## Computed longitudinal speed of sound and elastic constant C11 for crystals of three elements

This table covers 12 crystals of three elements. It shows the longitudinal speed of sound and elastic constant C11 of each. The values were computed with PET-OMat-S, using UPET.

<table>
<tr><th>crystal</th><th>structure</th><th>longitudinal speed of sound (km/s)</th><th>C11 (GPa)</th></tr>
<tr><td>Ge4SnC</td><td>P3m1</td><td>4.2</td><td>86</td></tr>
<tr><td>YSc6N7</td><td>R-3m</td><td>9.1</td><td>380</td></tr>
<tr><td>ZrPdGe</td><td>half-Heusler</td><td>5.0</td><td>172</td></tr>
<tr><td>CdNi2O4</td><td>I4_1/a</td><td>5.4</td><td>192</td></tr>
<tr><td>Cd4SnSe5</td><td>R-3m</td><td>3.7</td><td>89</td></tr>
<tr><td>TiMoN2</td><td>P312</td><td>8.7</td><td>471</td></tr>
<tr><td>NiReP</td><td>P-62m</td><td>5.6</td><td>428</td></tr>
<tr><td>MgGeN2</td><td>R-3m</td><td>8.4</td><td>427</td></tr>
<tr><td>CdNiSn2</td><td>P-3m1</td><td>3.6</td><td>104</td></tr>
<tr><td>La2GaIn</td><td>P4/mmm</td><td>3.4</td><td>59</td></tr>
<tr><td>GaAlAs2</td><td>P4/mmm</td><td>4.7</td><td>117</td></tr>
<tr><td>Al2TeS</td><td>R-3m</td><td>4.6</td><td>92</td></tr>
</table>

The highest longitudinal speed of sound belongs to YSc6N7, with 9.1 km/s. The lowest belongs to La2GaIn, with 3.4 km/s. The longitudinal speed of sound mostly grows with the elastic constant C11. A few crystals may break this pattern. An exception: NiReP has an elastic constant C11 of 428 GPa, above the 380 GPa of YSc6N7. Its longitudinal speed of sound, 5.6 km/s, is lower than the 9.1 km/s of YSc6N7. Compare also CdNiSn2 with Ge4SnC. The elastic constant C11 is higher for CdNiSn2, at 104 GPa against 86 GPa. The longitudinal speed of sound does not follow. For CdNiSn2 it is 3.6 km/s, and for Ge4SnC it is 4.2 km/s, so it is lower for CdNiSn2. Among the crystals here, 3 contain nitrogen. For these, the longitudinal speed of sound averages 8.7 km/s. For all others it averages 4.5 km/s. The elastic constant C11 hardly differs between NiReP and MgGeN2. It is 428 GPa and 427 GPa. The longitudinal speed of sound is clearly different, at 5.6 km/s and 8.4 km/s.